Here are 14 crystals of two elements. Their density of states near the Fermi level and Fermi velocity were calculated with LDA in Quantum ESPRESSO 7.5. The structures were relaxed with PBE beforehand. Mean atomic masses are from the formulas, not from the runs.

\begin{tabular}{lrrrr}
\hline
crystal & structure & DOS within 0.2 eV of the Fermi level (states/eV per atom) & mean Fermi velocity (×10⁵ m/s) & mean atomic mass (u) \\
\hline
LiZn & Fd-3m & 0.32 & 9.8 & 36 \\
AlNi & R-3m & 0.40 & 6.4 & 43 \\
NbP & rock salt & 0.76 & 6.6 & 62 \\
Fe3Sn & Fm-3m & 0.90 & 3.3 & 72 \\
Al2Ir & P4/mmm & 0.33 & 8.3 & 82 \\
NbAs & rock salt & 0.93 & 5.2 & 84 \\
Co2Ir & I4/mmm & 1.43 & 3.0 & 103 \\
PtSi & rock salt & 0.43 & 9.2 & 112 \\
BaSb2 & Cmmm & 0.55 & 4.6 & 127 \\
WAs & wurtzite & 0.97 & 3.4 & 129 \\
NbW & Cmmm & 0.64 & 7.3 & 138 \\
TaMo & Cmmm & 0.71 & 6.6 & 138 \\
GePb & zinc blende & 0.21 & 8.2 & 140 \\
IrMo & Pmma & 0.69 & 5.4 & 144 \\
\hline
\end{tabular}

Crystals with a higher Fermi velocity mostly have a lower density of states near the Fermi level. Compare NbP and BaSb2: the Fermi velocity of NbP is higher (6.6 ×10⁵ m/s against 4.6 ×10⁵ m/s), while its density of states near the Fermi level is higher (0.76 states/eV per atom against 0.55 states/eV per atom).

NbW and AlNi also break the trend: NbW has the higher Fermi velocity (7.3 ×10⁵ m/s against 6.4 ×10⁵ m/s), yet its density of states near the Fermi level is higher (0.64 states/eV per atom against 0.40 states/eV per atom). LiZn has the highest Fermi velocity (9.8 ×10⁵ m/s), Co2Ir the lowest (3.0 ×10⁵ m/s).